### Crystals of two elements: effective electron mass, effective hole mass and mean nearest-neighbour distance

We now look at 8 crystals of two elements. Their effective electron mass, effective hole mass and mean nearest-neighbour distance, as given below, come from PBE+D3 calculations carried out in GPAW.

| crystal | structure | electron mass (mₑ) | hole mass (mₑ) | mean nearest-neighbour distance (Å) |
|---|---|---|---|---|
| InP | wurtzite | 0.05 | 0.15 | 2.56 |
| GaP | wurtzite | 0.18 | 0.24 | 2.38 |
| GaS | P6_3/mmc | 0.19 | 0.41 | 2.36 |
| AlP | wurtzite | 0.33 | 0.44 | 2.37 |
| BN | zinc blende | 0.39 | 0.52 | 1.57 |
| AuI | P4_2/ncm | 0.53 | 0.53 | 2.66 |
| Li2Se | antifluorite | 0.37 | 0.57 | 2.56 |
| Li2O | antifluorite | 0.52 | 1.35 | 1.99 |

Among these crystals, Li2O has the largest effective hole mass, at 1.35 mₑ, and InP the smallest effective hole mass, at 0.15 mₑ. Crystals with a larger effective electron mass mostly have a larger effective hole mass as well, although this is a tendency rather than a strict rule. Not every pair follows this. Although BN has a larger effective electron mass than Li2Se (0.39 mₑ against 0.37 mₑ), its effective hole mass is smaller (0.52 mₑ against 0.57 mₑ).